Calculations with r2SCAN+rVV10 in the unnamed plane-wave code gave the distance to the site's neighbours and change in volume per atom of 13 point defects in crystals that contain gallium. The table shows the results.

```
crystal,crystal structure,defect,mean distance to neighbours (Å),change in volume (%)
Ga5Ni,I4/mcm,"Au-doped, cell of 24 atoms",2.70,3.8
Ga5InN6,P3m1,"Pb-doped, cell of 36 atoms",2.27,3.2
GaCuSe2,I-42d,"Mo-doped, cell of 32 atoms",2.43,2.0
AlGaCu2Se4,I-4,"Sb-doped, cell of 32 atoms",2.54,1.5
Al4Ga2Sb5As,P3m1,"Pb-doped, cell of 48 atoms",2.90,1.5
GaAs,Pa-3,"In-doped, cell of 32 atoms",2.63,1.4
AlGa7N8,P3m1,12.5% C,2.00,1.3
Ga7Sb3As4,R3,"S-doped, cell of 28 atoms",2.48,0.9
AlGa5P3N3,P3m1,"O-doped, cell of 48 atoms",2.14,0.9
Ga2In2Se3S,P3m1,"Ge-doped, +1% biaxial strain in the (0001) plane, cell of 32 atoms",2.59,0.0
GaP,zinc blende,"Ru-doped, cell of 54 atoms",2.27,-0.4
GaCd2AgTe4,I-42m,"Zn-doped, cell of 32 atoms",2.63,-0.5
AlGa2InSbAs3,Cm,"Ge-doped, cell of 32 atoms",2.52,-0.5
```

The distance to the site's neighbours ranges from 2.00 Å for AlGa7N8 with 12.5% C to 2.90 Å for Pb-doped Al4Ga2Sb5As. The change in volume per atom and the distance to the site's neighbours show no clear relation in this table. The 3 crystals that contain nitrogen have a mean distance to the site's neighbours of 2.14 Å. The others have a mean of 2.57 Å.